We calculated the Poisson's ratio, longitudinal speed of sound, formation energy and bulk modulus of 11 crystals that contain niobium with MACE-MPA-0, using MACE 0.3.16, and list them in the following table.

| crystal | structure | Poisson's ratio | longitudinal speed of sound (km/s) | formation energy (eV/atom) | bulk modulus (GPa) |
|---|---|---|---|---|---|
| YNbO4 | Pmc2_1 | 0.307 | 6.0 | -3.1076 | 120 |
| LaNbO4 | P2/c | 0.326 | 5.8 | -3.2711 | 127 |
| TiNb3 | P2/m | 0.442 | 4.6 | 0.0134 | 137 |
| ZrNbO4 | Pmc2_1 | 0.316 | 6.1 | -2.9925 | 141 |
| TaNbCu2O6 | R-3 | 0.353 | 6.3 | -2.0467 | 199 |
| NbAlCo2 | P4/mmm | 0.311 | 6.5 | -0.3733 | 202 |
| TaNbGa2O8 | I-4m2 | 0.349 | 6.9 | -2.4129 | 217 |
| Ta2NbAlCo8 | C2/m | 0.335 | 5.7 | -0.2485 | 231 |
| Zr3NbO8 | Pmmm | 0.335 | 7.7 | -3.2011 | 240 |
| Nb4CN3 | Fmm2 | 0.329 | 8.3 | -0.8257 | 360 |
| Ta2NbN3 | Amm2 | 0.317 | 7.1 | -1.0933 | 411 |

Across the table, a higher bulk modulus and a higher longitudinal speed of sound generally occur together. Compared with ZrNbO4, Ta2NbAlCo8 has a higher bulk modulus (231 GPa versus 141 GPa) and yet a lower longitudinal speed of sound (5.7 km/s versus 6.1 km/s). The highest longitudinal speed of sound in the table belongs to Nb4CN3 (8.3 km/s), the lowest longitudinal speed of sound to TiNb3 (4.6 km/s).